Crystals of space group R3m that contain phosphorus: formation energy and minimum direct gap

For 9 crystals of space group R3m that contain phosphorus we calculated the formation energy and minimum direct gap with r2SCAN in the unnamed plane-wave code, and the table collects those values. The mean atomic mass is set by the formula alone, and the calculations don't enter into it.

| crystal | formation energy (eV/atom) | mean atomic mass (u) | minimum direct gap (eV) |
|---|---|---|---|
| B5SbAsP3 | −0.14 | 34.37 | 1.7 |
| ZnSnAsP | −0.23 | 72.50 | 0.2 |
| AlIn3Sb3P | −0.26 | 95.96 | 0.5 |
| In2AsP | −0.38 | 83.88 | 0.5 |
| Ga4SbP3 | −0.38 | 61.70 | 0.2 |
| Ga2AsP | −0.48 | 61.34 | 1.5 |
| AlGa3As2P2 | −0.53 | 55.99 | 1.6 |
| AlGa4P5 | −0.57 | 46.07 | 2.2 |
| Al3Ga2AsP4 | −0.63 | 41.92 | 2.1 |

Now compare mean atomic mass with minimum direct gap: crystals with a higher mean atomic mass mostly have a smaller minimum direct gap. Against the trend, AlIn3Sb3P has a higher mean atomic mass than ZnSnAsP, 95.96 u against 72.50 u, and a minimum direct gap that is larger, 0.5 eV against 0.2 eV. For the minimum direct gap, the 5 crystals that contain gallium give a mean of 1.5 eV, and all the others a mean of 0.7 eV. If you look at Ga4SbP3 and Ga2AsP, the mean atomic mass is close, 61.70 u versus 61.34 u, but the minimum direct gap is 0.2 eV versus 1.5 eV, which is a clear difference.